This table covers 14 crystals of space group P-6m2 that contain chlorine. It shows lattice parameter a and density of states near the Fermi level. These were computed with PBE+D3(BJ), using VASP.

```
crystal	a (Å)	DOS within 0.2 eV of the Fermi level (states/eV per atom)
ScNbAs2Cl2	3.14	0.6
RuWAs2Cl2	3.04	0.5
TaBiAs2Cl2	3.14	0.5
TaMoN2Cl2	3.02	0.5
WMoN2Cl2	2.98	0.7
TaMoSb2Cl2	3.18	0.6
ReMoP2Cl2	2.98	0.9
WPCl	3.01	0.6
VWAs2Cl2	2.97	0.6
ScNbSb2Cl2	3.23	0.8
VBiAs2Cl2	3.16	0.8
CrWAs2Cl2	2.98	0.7
NbBiAs2Cl2	3.16	0.6
LiNbNCl	3.06	0.5
```

Knowing the density of states near the Fermi level of a crystal here does not help to guess its lattice parameter a.